Table of shear modulus, lattice parameter c and Poisson's ratio for crystals of space group R-3m

For each of 6 crystals of space group R-3m, the shear modulus, lattice parameter c and Poisson's ratio were calculated with r2SCAN+D3(BJ)-ATM in the unnamed code and entered in the table below.

```
crystal	shear modulus (GPa)	c (Å)	Poisson's ratio
MgZn3Sn2O8	58	14.9170	0.349
Mg3ZnSn2O8	68	14.7976	0.320
ZnCl2	13	17.5984	0.287
CdCl2	11	17.6072	0.286
MgCl2	13	17.6130	0.254
Ge3Sn3N8	143	14.9114	0.226
```

No crystal in the table exceeds Ge3Sn3N8 in shear modulus (143 GPa), and none falls below CdCl2 (11 GPa). Sorting the table by shear modulus shows the lattice parameter c decreasing for the most part. The tendency fails for MgCl2 relative to CdCl2: the shear modulus is higher for MgCl2 (13 GPa, as against 11 GPa), whereas the lattice parameter c is larger (17.6130 Å, as against 17.6072 Å).